Calculated values of the mean nearest-neighbour distance, shear modulus and longitudinal speed of sound are reported here for 9 crystals that contain strontium. All calculations were carried out in MACE at the MACE-MPA-0 level.

```
crystal,mean nearest-neighbour distance (Å),shear modulus (GPa),longitudinal speed of sound (km/s)
Sr3SiS (Imma),2.96,8,3.550
Sr4As2O (I4/mmm),2.75,29,4.442
SrZn2AsP (P3m1),2.63,32,4.628
SrCaO2 (Pnma),2.38,40,5.805
SrNbO3 (cubic perovskite),2.21,76,6.992
BaSr2Ta3O9 (P4/mmm),2.20,72,5.777
SrCaNb2O6 (Fm-3m),2.20,71,7.374
Sr2HfNbO6 (P4/m),2.19,80,6.279
SrRuO3 (C2/m),2.16,16,4.797
```

Crystals with a higher longitudinal speed of sound tend to have a higher shear modulus as well. This tendency is not followed by SrCaNb2O6 and Sr2HfNbO6. Although SrCaNb2O6 has the higher longitudinal speed of sound (7.374 km/s, compared with 6.279 km/s for Sr2HfNbO6), its shear modulus of 71 GPa is lower than the 80 GPa of Sr2HfNbO6. Averaged over the 3 crystals that contain niobium, the longitudinal speed of sound is 6.882 km/s, while the remaining crystals average 4.833 km/s.

Some of these crystals exist only on paper, and calculations of this kind do not show whether all of them can be made.